**Results for crystals of space group P2/m, Young's modulus, Poisson's ratio and formation energy**

Below you'll find Young's modulus, Poisson's ratio and formation energy of 10 crystals of space group P2/m, as calculated with PET-MAD-S 1.6 in UPET.

```
crystal    Young's modulus (GPa)  Poisson's ratio  formation energy (eV/atom)
CaCuAuSn2                     56            0.362                     -0.4055
Pb6Te5Se                      52            0.279                     -0.5459
AgAuPt2                      127            0.377                     -0.0262
Zr4Si3Ge                      93            0.347                     -0.5786
In3SbAs2                      77            0.282                     -0.0907
Al3SbAs2                     101            0.282                     -0.1276
BaSrSi4                       80            0.239                     -0.4163
NbMo3N4                      433            0.249                     -0.6864
MgAlSe2I                      50            0.255                     -0.8847
CuAu3Sn4                      61            0.374                     -0.0841
```

In general, a higher formation energy comes with a higher Poisson's ratio in this table. An exception shows up with In3SbAs2, whose formation energy of -0.0907 eV/atom is higher than that of CaCuAuSn2 (-0.4055 eV/atom). Its Poisson's ratio, 0.282, is nonetheless lower than the 0.362 of CaCuAuSn2. For MgAlSe2I the formation energy is -0.8847 eV/atom, the lowest in the set, whereas AgAuPt2 reaches -0.0262 eV/atom, the highest.